### Table of Young's modulus, bulk modulus, density and minimum optical phonon frequency for crystals that contain boron

The following table contains the Young's modulus, bulk modulus, density and minimum optical phonon frequency of 9 crystals that contain boron. These values were obtained by calculation with MACE-MPA-0, run in MACE 0.3.16.

```
crystal         Young's modulus (GPa)  bulk modulus (GPa)  density (g/cm³)  min. optical phonon at Γ (cm⁻¹)
BAsO4 (I-4)                      95.2                46.5             3.36                              184
B3AsP2 (Cm)                     240.6               161.0             3.75                              137
BaB6 (Pm-3m)                    294.8               167.4             4.37                              186
TiCdB2O6 (R-3)                  154.0               128.0             4.41                              134
MnFeB8 (P2/m)                   457.5               241.4             4.61                              220
AlGa2BAs4 (Pm)                   86.9                69.9             4.66                               67
MoB4 (Immm)                     503.3               272.9             5.35                              282
Fe2NiB3 (Cmcm)                  340.4               234.8             7.18                              146
MnMoB2 (I-4m2)                  455.0               280.4             7.69                              151
```

The table showed a tendency for the bulk modulus to be higher in crystals where the density was higher. This tendency did not hold for AlGa2BAs4 and BaB6. Although AlGa2BAs4 had the higher density (4.66 g/cm³ against 4.37 g/cm³), its bulk modulus of 69.9 GPa was lower than the 167.4 GPa of BaB6. The bulk modulus of MnFeB8 was 241.4 GPa and that of AlGa2BAs4 was 69.9 GPa, a clear difference, while their density was nearly equal at 4.61 g/cm³ and 4.66 g/cm³.